Maximum zone-centre phonon frequency without LO shift and volume per atom in a set of crystals that contain zirconium

The table below lists the maximum zone-centre phonon frequency without LO shift and volume per atom of 7 crystals that contain zirconium, and every value in it was calculated with r2SCAN+D3(BJ)-ATM in the unnamed plane-wave code.

```
crystal                    max. phonon at Γ, no LO shift (cm⁻¹)  volume per atom (Å³)
NaLaZr2O6 (Amm2)                                          774.4                 13.97
ZrSn3S8 (R-3m)                                            336.7                 23.37
ZrHfO4 (I-4m2)                                            641.4                 14.12
Zr3Ge3N8 (Imm2)                                           881.6                 12.16
BaZrO3 (cubic perovskite)                                 503.1                 14.78
ZrHf2S6 (C2/m)                                            338.4                 22.69
ZrTiO4 (I-4m2)                                            667.7                 12.80
```

Of all the crystals listed, ZrSn3S8 has the largest volume per atom (23.37 Å³) and Zr3Ge3N8 the smallest (12.16 Å³). As a rule of thumb for this table, a higher maximum zone-centre phonon frequency without LO shift mostly comes with a smaller volume per atom, even if not every pair of crystals follows it. Not every pair follows the trend, however. NaLaZr2O6 has a higher maximum zone-centre phonon frequency without LO shift than ZrTiO4, with 774.4 cm⁻¹ compared with 667.7 cm⁻¹, but its volume per atom of 13.97 Å³ is larger than the 12.80 Å³ of ZrTiO4.